## The volume per atom and elastic constant C33 of crystals that contain molybdenum

This table lists the volume per atom and elastic constant C33 of 7 crystals that contain molybdenum. All values were calculated with PET-OMAD-S in UPET.

| crystal | structure | volume per atom (Å³) | C33 (GPa) |
|---|---|---|---|
| Mo2SbAs | P-6m2 | 17.31 | 327.56 |
| MoSi2 | P6_222 | 13.22 | 364.07 |
| TaWMoAs3 | P3m1 | 16.20 | 375.88 |
| Ta2NbMoC2 | P3m1 | 13.28 | 404.18 |
| Zr2MoN3 | P-3m1 | 11.09 | 407.34 |
| W4MoN5 | P-6m2 | 10.06 | 564.84 |
| WMo5N6 | P-3m1 | 9.81 | 680.71 |

Which crystal has the largest volume per atom? It is Mo2SbAs, at 17.31 Å³. The smallest belongs to WMo5N6, at 9.81 Å³. The elastic constant C33 and the volume per atom tend to move in opposite directions in this table. A crystal with a higher elastic constant C33 will most often have a smaller volume per atom. A few may break the pattern.

Not every pair follows the trend. For TaWMoAs3 the elastic constant C33 is 375.88 GPa and the volume per atom is 16.20 Å³. For MoSi2 they are 364.07 GPa and 13.22 Å³. So TaWMoAs3 has the higher elastic constant C33, but its volume per atom is larger. The mean volume per atom is 10.32 Å³ for the 3 crystals that contain nitrogen. It is 15.00 Å³ for the others in the table.